Calculated values of the mean nearest-neighbour distance and minimum optical phonon frequency are presented for 10 crystals that contain gallium. The calculations were carried out with UPET at the PET-MAD-S 1.6+D3(BJ) level. The column for mean atomic mass is taken from the formula and is not a result of the calculations.

```
crystal             mean nearest-neighbour distance (Å)  min. optical phonon at Γ (cm⁻¹)  mean atomic mass (u)
Y2Sc2GaInN6 (C2)                                  2.187                               90                    45
GaInO3 (P6_3/mmc)                                 1.983                               89                    47
AlGaAg2Se4 (I-4)                                  2.454                               30                    79
Ga2Te2ICl (P2/m)                                  2.449                               13                    93
Ga2In2TeSe3 (Pm)                                  2.534                               44                    92
GaInSe3 (P6_3/mmc)                                2.588                             -132                    84
Ga3InSb4 (P3m1)                                   2.662                               33                   101
GaSb3Te2Se4 (Cm)                                  2.780                              -33                   101
GaCu2BSe4 (I-4)                                   2.201                               67                    65
Al2Ga3InP6 (R3)                                   2.367                               74                    47
```

- On the whole, the data show an inverse tendency, with a lower minimum optical phonon frequency mostly found alongside a larger mean nearest-neighbour distance.
- One exception is Ga2In2TeSe3 relative to Ga2Te2ICl. The mean nearest-neighbour distance is 2.534 Å for Ga2In2TeSe3 and 2.449 Å for Ga2Te2ICl, but the minimum optical phonon frequency of Ga2In2TeSe3, 44 cm⁻¹, is higher than the 13 cm⁻¹ of Ga2Te2ICl.
- Y2Sc2GaInN6 shows the highest minimum optical phonon frequency of the set (90 cm⁻¹). At the other end lies GaInSe3, with -132 cm⁻¹.

Imaginary phonon frequencies appear in the table as negative values. Their occurrence demonstrates that the structure is not stable in the form considered. These calculations give no indication of whether each crystal can be synthesised, and some of them have so far been proposed only on paper.